Crystals that contain ruthenium: longitudinal speed of sound, formation energy and density

Below, 10 crystals that contain ruthenium are listed together with their longitudinal speed of sound, formation energy and density. All values were computed in VASP with PBE.

| crystal | longitudinal speed of sound (km/s) | formation energy (eV/atom) | density (g/cm³) |
|---|---|---|---|
| Al3Ru4Ge (Im-3m) | 6.44 | −0.573 | 8.54 |
| Pd3Ru (Cu3Au type) | 5.18 | 0.207 | 11.74 |
| TaCo2Ru (P4/mmm) | 5.77 | −0.210 | 12.79 |
| ScZrRu6C2 (P4/mmm) | 6.99 | −0.345 | 9.35 |
| Zr3Ru2WSi3 (Amm2) | 6.29 | −0.835 | 8.44 |
| Sc4AlRu3 (Im-3m) | 5.73 | −0.503 | 6.16 |
| RuPbO3 (cubic perovskite) | 5.11 | −0.932 | 9.34 |
| Sc3CuRu2 (P-3m1) | 5.45 | −0.485 | 6.63 |
| HfPtRuSi2 (I-4m2) | 5.28 | −0.778 | 11.28 |
| NiPtRu2 (P4mm) | 5.62 | 0.017 | 13.95 |

ScZrRu6C2 and RuPbO3 mark the two ends of the longitudinal speed of sound range, at 6.99 km/s and 5.11 km/s respectively. Within this set, the density gives no useful indication of the longitudinal speed of sound. Although the density of ScZrRu6C2, 9.35 g/cm³, is almost equal to that of RuPbO3, 9.34 g/cm³, their longitudinal speeds of sound differ clearly, at 6.99 km/s and 5.11 km/s. Whether each of these crystals can actually be made is not established by such calculations. Some are known only on paper.